In the table that follows, 7 crystals of space group I4mm are listed together with their volumes per atom. These values were not measured but calculated, with PBE in the unnamed code. The mean atomic mass was not a result of the calculations. It followed directly from the formula.

| crystal | mean atomic mass (u) | volume per atom (Å³) |
|---|---|---|
| RbBr | 82.69 | 43.2 |
| BaS | 84.70 | 33.2 |
| TaTe2H | 109.29 | 20.9 |
| Sn3PbO4 | 78.42 | 19.5 |
| GdN | 85.63 | 15.5 |
| Ta3BN3 | 85.10 | 11.8 |
| MnO | 35.47 | 10.9 |

The values of the volume per atom spanned the range between MnO, with 10.9 Å³, and RbBr, with 43.2 Å³. In this table, knowing the mean atomic mass of a crystal said little about its volume per atom. For BaS and GdN, the mean atomic mass was almost the same (84.70 u and 85.63 u), while the volume per atom was not (33.2 Å³ and 15.5 Å³).